# A table of maximum shift of a host atom and defect formation energy for lithium interstitials

Let me start with what is in the table: 13 lithium interstitials and their maximum shift of a host atom and defect formation energy, each value from a SevenNet calculation with SevenNet-l3i5.

\begin{tabular}{lrrrr}
\hline
crystal & crystal structure & defect & max. shift of a host atom (Å) & defect formation energy (eV) \\
\hline
HfAg2WS6 & R3 & Li interstitial, cell of 31 atoms & 0.6 & -2.0 \\
Si2N2O & Cmc2\_1 & Li interstitial, cell of 31 atoms & 0.1 & -0.1 \\
Si2GeN4 & Cc & Li interstitial, cell of 29 atoms & 0.2 & 2.0 \\
MgSiAs2 & I-42d & Li interstitial, cell of 33 atoms & 0.2 & -0.4 \\
ZnSb2O4 & P4\_2/mbc & Li interstitial, cell of 29 atoms & 0.8 & -0.2 \\
Hf2SiGeO8 & I-4 & Li interstitial, cell of 25 atoms & 0.2 & 0.4 \\
Al3GaO6 & R3 & Li interstitial, cell of 41 atoms & 0.2 & 0.5 \\
TiZnO3 & R-3 & Li interstitial, cell of 41 atoms & 0.3 & -0.7 \\
MgZnO2 & P3m1 & Li interstitial, +1.5\% biaxial strain in the (0001) plane, cell of 37 atoms & 0.2 & 0.1 \\
LuScBiSb & R3m & Li interstitial, cell of 29 atoms & 0.3 & 0.3 \\
SrH2 & Pnma & Li interstitial, cell of 25 atoms & 0.3 & 0.7 \\
Ga2InBi3 & P3m1 & Li interstitial, cell of 25 atoms & 0.2 & -0.6 \\
LiGe2N3 & Cmc2\_1 & Li interstitial, cell of 37 atoms & 0.9 & 0.6 \\
\hline
\end{tabular}

Nothing in the table has a defect formation energy above that of the Li interstitial in Si2GeN4, 2.0 eV, or below that of the Li interstitial in HfAg2WS6, −2.0 eV. There is no obvious connection in this table between the defect formation energy of a crystal and its maximum shift of a host atom. On average, the 3 crystals that contain germanium come to a defect formation energy of 1.0 eV, while the remaining crystals average −0.2 eV.